Computed outward shift of the neighbours and maximum shift of a host atom for point defects in crystals that contain indium

Below are the outward shift of the neighbours and maximum shift of a host atom of 18 point defects in crystals that contain indium. All values come from calculations with SevenNet-l3i5 in SevenNet.

```
crystal       crystal structure                                             defect  mean outward shift of neighbours (Å)  max. shift of a host atom (Å)
ScInN2                     P3m1                       In vacancy, cell of 35 atoms                                  0.26                           0.44
Al2In4Sb3As3                 Cm         As vacancy (site 2 of 3), cell of 23 atoms                                  0.23                           1.01
Al2InP3                    Pmm2          P vacancy (site 4 of 4), cell of 23 atoms                                  0.18                           0.20
Al2GaInO6                    R3  In-on-Al antisite (site 1 of 2), cell of 40 atoms                                  0.17                           0.23
AlGa2In3N6                 P3m1  In-on-Ga antisite (site 2 of 2), cell of 36 atoms                                  0.16                           0.17
InGaZnO4                    R3m                In-on-Ga antisite, cell of 28 atoms                                  0.13                           0.15
Al2GaInN4                    Cm                 N-on-Ga antisite, cell of 32 atoms                                  0.13                           0.30
Ga3InO6                      Cm          O vacancy (site 4 of 6), cell of 29 atoms                                  0.12                           0.30
ScAlIn3N5                   R3m          N vacancy (site 1 of 5), cell of 29 atoms                                  0.08                           0.12
Al2GaIn3N6                   Cm  Ga-on-Al antisite (site 2 of 2), cell of 24 atoms                                  0.05                           0.06
ScGa2InO6                    R3                Ga-on-Sc antisite, cell of 40 atoms                                 -0.07                           0.10
Ga2In6As7P                   Pm  As-on-In antisite (site 4 of 6), cell of 32 atoms                                 -0.09                           0.21
AlGaIn2O6                 P-6m2                Ga-on-In antisite, cell of 30 atoms                                 -0.13                           0.13
AlIn5N6                    P3m1  Al-on-In antisite (site 5 of 5), cell of 36 atoms                                 -0.22                           0.26
GaInO3                     C2/m          O vacancy (site 1 of 3), cell of 29 atoms                                 -0.25                           0.26
In2AsN                      R3m                       As vacancy, cell of 51 atoms                                 -0.32                           0.54
Ba2In2O5                   Ima2          O vacancy (site 1 of 3), cell of 35 atoms                                 -0.33                           0.37
AlGaIn4As6                   Cm         As vacancy (site 3 of 4), cell of 35 atoms                                 -0.41                           0.66
```

For these crystals, knowing the maximum shift of a host atom says little about the outward shift of the neighbours. On average, the maximum shift of a host atom is 0.60 Å for the 4 crystals that contain arsenic and 0.22 Å for the rest.